Results for point defects in crystals that contain silver: distance to the site's neighbours and substitution energy

The table below contains 10 point defects in crystals that contain silver, together with their distance to the site's neighbours and substitution energy as calculated in VASP with PBEsol.

| crystal | crystal structure | defect | mean distance to neighbours (Å) | substitution energy (eV) |
|---|---|---|---|---|
| AlAgO2 | P6_3/mmc | N-doped, cell of 32 atoms | 1.946 | 4.88 |
| Ba2AgIO6 | Fm-3m | Br-doped, cell of 40 atoms | 1.875 | 3.68 |
| InAgO2 | R-3m | Cl-doped, cell of 28 atoms | 2.535 | 2.00 |
| Y2CoAgBi2 | R3m | Zr-doped, cell of 24 atoms | 2.332 | 1.21 |
| Ta2Al5Ag | P4/mmm | Hg-doped, cell of 32 atoms | 2.890 | 1.16 |
| AlGaAg2Se4 | I-4 | Cd-doped, cell of 32 atoms | 2.607 | 1.03 |
| InAg3 | Cmmm | Zn-doped, +0.5% biaxial strain in the (110) plane, cell of 32 atoms | 2.909 | 0.19 |
| SrAg4Sb2 | R-3m | Se-doped, cell of 28 atoms | 3.098 | −0.35 |
| Ga3AgAs2Se2 | P-4m2 | Al-doped, cell of 32 atoms | 2.440 | −0.43 |
| AgW4 | I4/mmm | In-doped, cell of 25 atoms | 2.986 | −0.93 |

As a general tendency, the substitution energy is lower where the distance to the site's neighbours is larger. One exception concerns Hg-doped Ta2Al5Ag and Al-doped Ga3AgAs2Se2. The distance to the site's neighbours is larger for Hg-doped Ta2Al5Ag (2.890 Å) than for Al-doped Ga3AgAs2Se2 (2.440 Å), while the substitution energy of Hg-doped Ta2Al5Ag, at 1.16 eV, is higher than that of Al-doped Ga3AgAs2Se2, at −0.43 eV. Of all crystals listed, N-doped AlAgO2 has the highest substitution energy (4.88 eV), while In-doped AgW4 has the lowest (−0.93 eV). For the 3 crystals that contain oxygen, the substitution energy averages 3.52 eV. The other crystals average 0.27 eV. All defects considered are neutral. Their energies are given for atoms exchanged with the pure elements.